### Results for crystals that contain yttrium: elastic constant C11 and Debye temperature

For 8 crystals that contain yttrium, the table gives the elastic constant C11 and Debye temperature as calculated with WC in SIESTA.

<table>
<tr><th>crystal</th><th>structure</th><th>C11 (GPa)</th><th>elastic Debye temperature (K)</th></tr>
<tr><td>Y2ZnRh</td><td>P4/mmm</td><td>124</td><td>266</td></tr>
<tr><td>YAg</td><td>CsCl type</td><td>111</td><td>251</td></tr>
<tr><td>NaYS2</td><td>R-3m</td><td>112</td><td>366</td></tr>
<tr><td>RbYS2</td><td>R-3m</td><td>92</td><td>310</td></tr>
<tr><td>YIn2N3</td><td>P-3m1</td><td>325</td><td>504</td></tr>
<tr><td>LiYS2</td><td>R-3m</td><td>124</td><td>393</td></tr>
<tr><td>Y2GaN3</td><td>I4/mmm</td><td>306</td><td>585</td></tr>
<tr><td>KYS2</td><td>R-3m</td><td>98</td><td>349</td></tr>
</table>

No crystal here exceeds Y2GaN3 in Debye temperature, and none falls below YAg. The elastic constant C11 and the Debye temperature mostly rise together: crystals with a higher elastic constant C11 usually show a higher Debye temperature. Y2ZnRh and KYS2 depart from this pattern. The elastic constant C11 is higher for Y2ZnRh (124 GPa) than for KYS2 (98 GPa), yet the Debye temperature of Y2ZnRh, at 266 K, is lower than the 349 K found for KYS2. One element changing down its group gives the series LiYS2 393 K, NaYS2 366 K, KYS2 349 K, RbYS2 310 K, and in it the Debye temperature falls without interruption.